A comparison of effective hole mass and band gap across crystals of three elements

This section turns to 7 crystals of three elements, whose effective hole mass and band gap were computed with rev-vdW-DF2 as implemented in VASP 6.6.1 and are listed in the table that follows. Before these calculations were carried out, the crystal structures had been relaxed with a different method, r2SCAN+D3(BJ). Unlike the other columns, the mean atomic mass is not calculated but simply follows from the formula of each crystal.

```
crystal	structure	mean atomic mass (u)	hole mass (mₑ)	band gap (eV)
ZrHf3Se8	P-1	105	0.3	0.38
In2SeS	R3m	85	0.2	0.48
Hf3SeS5	R3	86	0.7	0.92
Sn3Se5S	Cm	87	0.4	0.60
Ga4SeS3	Cm	57	0.4	1.29
Sn3SeS5	R3	66	1.1	1.20
H5C9Cl	P-1	10	3.2	1.13
```

The band gap and the mean atomic mass tend to run in opposite directions here: a larger band gap usually goes together with a lower mean atomic mass. Hf3SeS5 runs against this tendency: its band gap of 0.92 eV is larger than that of In2SeS (0.48 eV), yet its mean atomic mass, 86 u, is higher than the 85 u found for In2SeS. Of all the crystals listed, Ga4SeS3 shows the largest band gap (1.29 eV), while the smallest band gap belongs to ZrHf3Se8 (0.38 eV).